Table of crystals that contain lead with densities of states near the Fermi level

Below are 17 crystals that contain lead. The columns give their densities of states near the Fermi level. These values come from TPSS calculations in VASP. All structures had been relaxed with PBEsol before this step. The column for mean atomic mass needs no calculation. It follows directly from the formula.

| crystal | structure | DOS within 0.2 eV of the Fermi level (states/eV per atom) | mean atomic mass (u) |
|---|---|---|---|
| PbH4 | Cmcm | 0.14 | 42.25 |
| Na2PbO2 | I4/mmm | 0.33 | 57.04 |
| ZrNbPb2O6 | P4mm | 0.27 | 69.45 |
| ZrNbPb2O6 | Fm-3m | 0.37 | 69.45 |
| ZrRuPb2O6 | I4mm | 0.27 | 70.27 |
| NbSnPb2O6 | P4/mmm | 0.35 | 72.20 |
| TiTaPb2O6 | P4/mmm | 0.29 | 73.92 |
| SiGe2Pb | Pmm2 | 0.07 | 95.14 |
| ScPb3B3 | R3m | 0.60 | 99.86 |
| CoPb2N2 | I4/mmm | 0.54 | 100.27 |
| Zr3Cu4Pb2 | P-62m | 0.45 | 104.70 |
| GeSnPb3C3 | R3m | 0.38 | 106.12 |
| Mg2PtPb | P6_3/mmc | 0.20 | 112.72 |
| GePb5C4 | P3m1 | 0.22 | 115.67 |
| SnPbSbCl | Amm2 | 0.32 | 120.78 |
| Ta3Nb3Pb2 | Pmm2 | 1.17 | 154.50 |
| GePb4 | R-3m | 0.28 | 180.29 |

No clear link between the density of states near the Fermi level and the mean atomic mass appears in this table.